Crystals of space group R3m: band gaps

For 9 crystals of space group R3m we tabulate the band gaps. These are computed results, obtained with LDA using Elk 10.4.9. The geometries used here come from an earlier relaxation with PBEsol. The mean atomic mass is simply read off from the formula of each crystal, not obtained from the calculations.

```json
[
  {"crystal": "BaTiO3", "mean atomic mass (u)": 47, "band gap (eV)": 2.29},
  {"crystal": "AlInP2", "mean atomic mass (u)": 51, "band gap (eV)": 1.25},
  {"crystal": "ZnSiN2", "mean atomic mass (u)": 30, "band gap (eV)": 0.81},
  {"crystal": "GaAlSb2", "mean atomic mass (u)": 85, "band gap (eV)": 0.17},
  {"crystal": "CdSnSeS", "mean atomic mass (u)": 86, "band gap (eV)": 0.00},
  {"crystal": "TlBAsP", "mean atomic mass (u)": 80, "band gap (eV)": 0.00},
  {"crystal": "Al2SbP", "mean atomic mass (u)": 52, "band gap (eV)": 0.31},
  {"crystal": "Al2O3", "mean atomic mass (u)": 20, "band gap (eV)": 4.10},
  {"crystal": "ZnInPS", "mean atomic mass (u)": 61, "band gap (eV)": 0.59}
]
```

As a general trend, a crystal with a higher mean atomic mass tends to have a smaller band gap. The trend does not hold for BaTiO3 and ZnSiN2. Although the mean atomic mass of BaTiO3 is higher (47 u against 30 u), its band gap of 2.29 eV is larger than the 0.81 eV of ZnSiN2.